The following table contains minimum direct gaps for 17 crystals that contain magnesium. The values were calculated with VASP at the mBJ level. The geometries used here had been relaxed with PBE. The mean atomic mass given in the table is derived from the formula, not from the calculations.

| crystal | structure | mean atomic mass (u) | minimum direct gap (eV) |
|---|---|---|---|
| MgCd4Te5 | Imm2 | 111 | 1.92 |
| MgZnTe2 | Cmmm | 86 | 2.60 |
| MgZnTe2 | P3m1 | 86 | 2.48 |
| MgCd3Se4 | P3m1 | 85 | 2.15 |
| MgTe | zinc blende | 76 | 3.38 |
| Mg3Zn4CdSe8 | Pm | 67 | 2.82 |
| MgMn2Se3 | Cmcm | 62 | 1.40 |
| MgZn5S6 | P3m1 | 45 | 3.70 |
| Mg4Hf2SiSnN8 | P1 | 45 | 3.79 |
| Mg4Zr2SiSnN8 | P1 | 34 | 3.78 |
| Mg2Zn3O5 | R3m | 32 | 3.10 |
| Mg5ZnO6 | C2/m | 24 | 5.34 |
| Mg3P2O8 | P2_1/c | 20 | 8.10 |
| MgO | P6_3/mmc | 20 | 5.51 |
| MgSiN2 | R3m | 20 | 2.28 |
| MgSiN2 | Pna2_1 | 20 | 5.70 |
| MgSiO3 | Ibam | 20 | 7.50 |

Among the crystals listed, Mg3P2O8 has the largest minimum direct gap, at 8.10 eV, and MgMn2Se3 the smallest, at 1.40 eV. Where the minimum direct gap is larger, the mean atomic mass is, as a rule, lower. This tendency is not followed by Mg4Hf2SiSnN8 and MgSiN2 (R3m). Although Mg4Hf2SiSnN8 has the larger minimum direct gap (3.79 eV against 2.28 eV), its mean atomic mass is higher (45 u against 20 u). A mean minimum direct gap of 5.91 eV is found for the 5 crystals that contain oxygen, compared with 3.00 eV for the remainder.